The volume per atom and band gap shown here for 13 crystals of space group P-4m2 are calculated values. The unnamed code was used, with r2SCAN as the method. Unlike the other columns, the mean atomic mass follows directly from the formula. Not all of these crystals are necessarily possible to make. Calculations of this kind cannot show this, and some of the crystals exist only on paper.

| crystal | mean atomic mass (u) | volume per atom (Å³) | band gap (eV) |
|---|---|---|---|
| LaGdPt2Bi2 | 184.0 | 26.72 | 0.00 |
| In2BiSb | 140.1 | 36.85 | 0.00 |
| TiIr2Mo5 | 114.0 | 15.32 | 0.00 |
| GaIn3Sb2As2 | 100.9 | 30.25 | 0.00 |
| Zr2AlSb3 | 95.8 | 22.72 | 0.00 |
| Ti2Al2Cu2PtIr | 83.0 | 14.10 | 0.00 |
| ZrTaC2 | 74.0 | 15.11 | 0.00 |
| AlAgSe2 | 73.2 | 24.59 | 1.31 |
| Ga2AsN | 57.1 | 16.44 | 0.00 |
| HfTiO4 | 48.4 | 10.47 | 2.81 |
| Zr3HfO8 | 48.3 | 11.25 | 4.69 |
| ZnGaN2 | 40.8 | 11.55 | 0.00 |
| AlBN2 | 16.5 | 8.06 | 3.63 |

Crystals with a larger volume per atom tend to have a higher mean atomic mass as well. This does not hold for every pair. AlAgSe2 has a larger volume per atom than TiIr2Mo5 (24.59 Å³ against 15.32 Å³), but a lower mean atomic mass (73.2 u against 114.0 u).

The tendency is also broken by Ga2AsN and Ti2Al2Cu2PtIr. With 16.44 Å³, the volume per atom of Ga2AsN is larger than the 14.10 Å³ of Ti2Al2Cu2PtIr, whereas its mean atomic mass of 57.1 u is lower than the 83.0 u of Ti2Al2Cu2PtIr. Of all crystals in the table, AlBN2 has the smallest volume per atom (8.06 Å³) and In2BiSb the largest (36.85 Å³).